Films that contain iridium: density of states near the Fermi level, mean nearest-neighbour distance and surface energy

For 14 films that contain iridium, this entry gives density of states near the Fermi level, mean nearest-neighbour distance and surface energy as obtained from PBE calculations in VASP.

```
crystal             crystal structure    film  DOS within 0.2 eV of the Fermi level (states/eV per atom)  mean nearest-neighbour distance (Å)  surface energy (J/m²)
IrRu(11-20)                      R-3m   8.1 Å                                                       1.35                                 2.59                  2.929
CoIrRu(100)                      Imm2   6.7 Å                                                       1.41                                 2.53                  2.764
PdIr4(100)                       C2/m   4.0 Å                                                       1.86                                 2.62                  2.579
IrO2(001)                      rutile   4.8 Å                                                       1.08                                 1.92                  2.518
Co4Ir(100)                       C2/m  10.9 Å                                                       1.38                                 2.46                  2.228
NbIrGe(001)                      Pnma   7.5 Å                                                       0.64                                 2.55                  2.197
RhIr(110)                        Pmmm   8.9 Å                                                       1.39                                 2.69                  2.181
Al6Co2CuIr3(10-10)              P-3m1   3.6 Å                                                       0.57                                 2.43                  2.135
PdIr(10-11)                      R-3m   9.5 Å                                                       1.40                                 2.68                  1.902
NiIrSiGe(100)                  Pmn2_1   7.1 Å                                                       0.54                                 2.34                  1.744
Al9Ir2(001)                    P2_1/c   4.4 Å                                                       0.50                                 2.46                  1.579
HfIrSi2(100)                   Pmn2_1   4.0 Å                                                       0.62                                 2.49                  1.511
Al4CuIr(100)                     I422  12.2 Å                                                       0.41                                 2.51                  1.482
CoIrSi4(101)                   P4/mmm   6.4 Å                                                       0.49                                 2.31                  1.121
```

The surface energy and the density of states near the Fermi level mostly rise together in this table. Compared with PdIr(10-11), IrO2(001) has a higher surface energy, 2.518 J/m² against 1.902 J/m². Even so, its density of states near the Fermi level of 1.08 states/eV per atom is lower than that of PdIr(10-11), 1.40 states/eV per atom. In the comparison of IrRu(11-20) with PdIr4(100), too, the tendency does not hold. With 2.929 J/m², IrRu(11-20) has the higher surface energy of the two (PdIr4(100): 2.579 J/m²), yet its density of states near the Fermi level of 1.35 states/eV per atom is lower than the 1.86 states/eV per atom found for PdIr4(100). Of the crystals listed, PdIr4(100) has the highest density of states near the Fermi level, 1.86 states/eV per atom, and Al4CuIr(100) the lowest, 0.41 states/eV per atom. Split by whether they contain aluminium, the crystals give mean densities of states near the Fermi level of 0.49 states/eV per atom for the 3 that do and 1.11 states/eV per atom for the others. Co4Ir(100) and NbIrGe(001) have nearly the same surface energy, 2.228 J/m² and 2.197 J/m², but clearly different densities of states near the Fermi level, 1.38 states/eV per atom and 0.64 states/eV per atom.